For each of 14 crystals of space group P3m1, the table shows the maximum zone-centre phonon frequency without LO shift and mean nearest-neighbour distance. These figures were computed with PET-OMat-S, using UPET 0.3.1.

```
crystal     max. phonon at Γ, no LO shift (cm⁻¹)  mean nearest-neighbour distance (Å)
ScAlB2N4                                    1154                                 1.70
Al2B2PN3                                    1068                                 1.71
Si3Pb2C5                                     838                                 1.99
MgSnN2                                       629                                 2.07
WMo3N4                                       612                                 2.17
MgSiP2                                       507                                 2.29
AlBBiAs                                      673                                 2.30
NiPtSi3                                      340                                 2.35
LiAuCl2                                      334                                 2.38
Zn3CdSeS3                                    324                                 2.39
Cu7SiGe                                      270                                 2.47
Be2CdHgTe4                                   469                                 2.56
CdHg7Te2S6                                   265                                 2.62
AuBiTe2                                      124                                 2.89
```

ScAlB2N4 has the highest maximum zone-centre phonon frequency without LO shift in the table, 1154 cm⁻¹. The lowest maximum zone-centre phonon frequency without LO shift belongs to AuBiTe2, at 124 cm⁻¹. Where the mean nearest-neighbour distance is larger, the maximum zone-centre phonon frequency without LO shift is mostly lower. AlBBiAs and WMo3N4 go against this. Although AlBBiAs has the larger mean nearest-neighbour distance of the two (2.30 Å and 2.17 Å), its maximum zone-centre phonon frequency without LO shift of 673 cm⁻¹ is higher than the 612 cm⁻¹ of WMo3N4.